We calculated the electron affinity, band gap and surface energy of 9 films with (010) faces that contain phosphorus using PBE as implemented in VASP. The table below collects the values.

| crystal | crystal structure | film | electron affinity (eV) | band gap (eV) | surface energy (J/m²) |
|---|---|---|---|---|---|
| AlGa3As2P2(010) | Cm | 6.0 Å | 4.862 | 0.4 | 0.717 |
| ZnSnAsP(010) | Cc | 12.3 Å | 4.432 | 0.6 | 0.586 |
| AlTlAsP(010) | Pm | 18.7 Å | 4.400 | 0.6 | 0.394 |
| AlIn2As2P(010) | Cm | 6.3 Å | 4.583 | 0.6 | 0.602 |
| Al2GaAs2P(010) | Imm2 | 18.0 Å | 4.213 | 1.0 | 0.737 |
| Al2GaAsP2(010) | Imm2 | 11.8 Å | 4.236 | 1.1 | 0.913 |
| Al3As2P(010) | Imm2 | 12.0 Å | 4.324 | 1.1 | 0.713 |
| AlGaTlP3(010) | Imm2 | 4.0 Å | 3.908 | 1.4 | 0.500 |
| Al3BP4(010) | Cm | 7.4 Å | 3.966 | 1.6 | 0.619 |

Crystals with a larger band gap mostly had a smaller electron affinity. A counterexample came from Al3As2P(010) and Al2GaAs2P(010): with 1.1 eV the band gap of Al3As2P(010) was larger than the 1.0 eV of Al2GaAs2P(010), but its electron affinity of 4.324 eV was larger than 4.213 eV. The largest band gap belonged to Al3BP4(010) (1.6 eV), the smallest to AlGa3As2P2(010) (0.4 eV).